For 15 crystals of three elements the calculated densities of states near the Fermi level are given below. The calculations used PBE and were run in Quantum ESPRESSO. All structures had first been relaxed using PBEsol. The mean atomic mass is not a calculated result. It follows directly from the formula.

| crystal | structure | DOS within 0.2 eV of the Fermi level (states/eV per atom) | mean atomic mass (u) |
|---|---|---|---|
| Mg4VN4 | P-43m | 0.32 | 22.7 |
| Nb3CN2 | P-3m1 | 0.45 | 53.1 |
| VCrO4 | Cmmm | 0.34 | 27.8 |
| TiSiGe | Fdd2 | 0.36 | 49.5 |
| ZrCu2Bi2 | P-3m1 | 0.42 | 127.3 |
| SiGe4Sn3 | P-43m | 0.02 | 84.3 |
| TiRuO4 | Cmmm | 0.69 | 35.5 |
| TaCr3Si4 | R3 | 0.87 | 56.2 |
| Nb2AlC | P6_3/mmc | 0.40 | 56.2 |
| Ti3Al4Mo3 | Amm2 | 0.43 | 53.9 |
| Co3Ni3Cu2 | P-4m2 | 1.28 | 60.0 |
| Cs2AuBr4 | I4/mmm | 0.35 | 111.8 |
| PdPtW | Imm2 | 0.56 | 161.8 |
| Al2Ni2Cu | I4/mmm | 0.42 | 47.0 |
| CoRuB2 | P2_1/m | 0.86 | 45.4 |

Sorting by density of states near the Fermi level does not bring the mean atomic masses into any recognisable order. The density of states near the Fermi level is highest for Co3Ni3Cu2, with 1.28 states/eV per atom, and lowest for SiGe4Sn3, with 0.02 states/eV per atom.